Below you will find 20 crystals of two elements, each with its bulk modulus and mean nearest-neighbour distance as calculated in VASP 6.6.1 with PBEsol.

```json
[
  {"crystal": "ZrV", "structure": "CsCl type", "bulk modulus (GPa)": 103.9, "mean nearest-neighbour distance (Å)": 2.847},
  {"crystal": "PdTe2", "structure": "Pa-3", "bulk modulus (GPa)": 92.5, "mean nearest-neighbour distance (Å)": 2.716},
  {"crystal": "MoN", "structure": "wurtzite", "bulk modulus (GPa)": 279.8, "mean nearest-neighbour distance (Å)": 1.969},
  {"crystal": "SrAg", "structure": "P4/mmm", "bulk modulus (GPa)": 32.9, "mean nearest-neighbour distance (Å)": 3.330},
  {"crystal": "LaBi3", "structure": "Cu3Au type", "bulk modulus (GPa)": 59.1, "mean nearest-neighbour distance (Å)": 3.493},
  {"crystal": "Si3As4", "structure": "P-43m", "bulk modulus (GPa)": 64.2, "mean nearest-neighbour distance (Å)": 2.403},
  {"crystal": "FeRu3", "structure": "Cu3Au type", "bulk modulus (GPa)": 296.2, "mean nearest-neighbour distance (Å)": 2.617},
  {"crystal": "Si9Sn", "structure": "I-4", "bulk modulus (GPa)": 86.4, "mean nearest-neighbour distance (Å)": 2.375},
  {"crystal": "TaAl3", "structure": "I4/mmm", "bulk modulus (GPa)": 139.2, "mean nearest-neighbour distance (Å)": 2.708},
  {"crystal": "HfGe", "structure": "rock salt", "bulk modulus (GPa)": 126.7, "mean nearest-neighbour distance (Å)": 2.683},
  {"crystal": "Cu7W", "structure": "Fm-3m", "bulk modulus (GPa)": 179.4, "mean nearest-neighbour distance (Å)": 2.579},
  {"crystal": "Cs3Rb", "structure": "Fm-3m", "bulk modulus (GPa)": 2.3, "mean nearest-neighbour distance (Å)": 5.096},
  {"crystal": "CuCl", "structure": "zinc blende", "bulk modulus (GPa)": 62.5, "mean nearest-neighbour distance (Å)": 2.293},
  {"crystal": "SiSe2", "structure": "I-42d", "bulk modulus (GPa)": 22.9, "mean nearest-neighbour distance (Å)": 2.294},
  {"crystal": "CoGe", "structure": "NiAs type", "bulk modulus (GPa)": 176.4, "mean nearest-neighbour distance (Å)": 2.370},
  {"crystal": "Mg3Ni", "structure": "Cu3Au type", "bulk modulus (GPa)": 61.1, "mean nearest-neighbour distance (Å)": 2.900},
  {"crystal": "LiC", "structure": "I4_1/acd", "bulk modulus (GPa)": 43.2, "mean nearest-neighbour distance (Å)": 1.725},
  {"crystal": "WAs2", "structure": "C2/m", "bulk modulus (GPa)": 164.7, "mean nearest-neighbour distance (Å)": 2.541},
  {"crystal": "TaRh3", "structure": "Cu3Au type", "bulk modulus (GPa)": 294.4, "mean nearest-neighbour distance (Å)": 2.720},
  {"crystal": "YRh2", "structure": "cubic Laves", "bulk modulus (GPa)": 173.3, "mean nearest-neighbour distance (Å)": 2.782}
]
```

The bulk modulus ranges from 2.3 GPa for Cs3Rb up to 296.2 GPa for FeRu3. Knowing the bulk modulus of a crystal here tells you little about its mean nearest-neighbour distance.